The table lists the band gaps of 11 crystals that contain magnesium, calculated with PBE in Elk. A prior relaxation with LDA provided the crystal structures for these calculations. Mean atomic masses are taken from the formulas, while all other values are calculated.

\begin{tabular}{lrr}
\hline
crystal & mean atomic mass (u) & band gap (eV) \\
\hline
Na2MgCd (P6\_3/mmc) & 45.67 & 0.00 \\
MgIn3 (Cu3Au type) & 92.19 & 0.00 \\
MgHgSe2 (P-4m2) & 95.71 & 0.72 \\
BaMg2Bi2 (P-3m1) & 120.78 & 0.73 \\
NaMgP (P6\_3mc) & 26.09 & 0.97 \\
MgTe (zinc blende) & 75.95 & 2.58 \\
MgH2 (rutile) & 8.77 & 3.78 \\
MgO (zinc blende) & 20.15 & 3.81 \\
MgO (rock salt) & 20.15 & 5.10 \\
MgF2 (Pa-3) & 20.77 & 7.42 \\
MgF2 (rutile) & 20.77 & 7.44 \\
\hline
\end{tabular}

In this table, the mean atomic mass tends to fall as the band gap rises. The tendency does not hold for MgF2 (rutile) and MgH2. With 7.44 eV against 3.78 eV, MgF2 (rutile) leads in band gap, while its mean atomic mass of 20.77 u is higher than the 8.77 u of MgH2. A further exception is BaMg2Bi2, which has a larger band gap than Na2MgCd (0.73 eV against 0.00 eV) but a higher mean atomic mass (120.78 u against 45.67 u).